Calculated values of density of states near the Fermi level and maximum atomic spin moment for point defects in crystals that contain silicon

The table lists the density of states near the Fermi level and maximum atomic spin moment of 13 point defects in crystals that contain silicon, calculated with r2SCAN in the unnamed code. Before the properties were calculated, each structure had been relaxed at the PBE level.

| crystal | crystal structure | defect | DOS within 0.4 eV of the Fermi level (states/eV per atom) | max. spin moment of an atom (μB) |
|---|---|---|---|---|
| GdPdRuSi2 | I-4m2 | Si-on-Pd antisite, cell of 25 atoms | 0.462 | 7.08 |
| Mn3Fe3Si2 | R3m | Sb-doped, cell of 32 atoms | 0.862 | 2.73 |
| YTiSi | P4/nmm | Ti vacancy, cell of 23 atoms | 0.743 | 0.75 |
| Co3RuSi3Ge | R3 | Fe-doped, cell of 32 atoms | 0.385 | 1.16 |
| Co2Ni2SiGe | Pm | Ni vacancy (next to 5 Co, 3 Ge, 3 Ni and 2 Si), cell of 23 atoms | 0.548 | 1.32 |
| BaEuSi4 | P-3m1 | H interstitial, cell of 25 atoms | 0.542 | 6.74 |
| VSi3C4 | P3m1 | N-doped, cell of 32 atoms | 0.225 | 0.72 |
| GdScSi2 | Amm2 | Si vacancy (site 1 of 2), cell of 27 atoms | 0.541 | 7.19 |
| V5Si3 | P6_3/mcm | W-doped, cell of 32 atoms | 0.716 | 0.80 |
| LuMnCoSi2 | I-4m2 | Y-doped, cell of 25 atoms | 0.533 | 2.83 |
| Ni4Si3Ge | Pm | Co-doped, cell of 32 atoms | 0.291 | 1.93 |
| Ni2SiGe | Pmc2_1 | 25% Co | 0.346 | 1.98 |
| V2Si3C5 | P3m1 | C-on-Si antisite (site 3 of 3), cell of 40 atoms | 0.341 | 0.29 |

Within this table, the density of states near the Fermi level could not be predicted from the maximum atomic spin moment. For the 3 crystals that contain vanadium, the maximum atomic spin moment averaged 0.60 μB. The other crystals averaged 3.37 μB.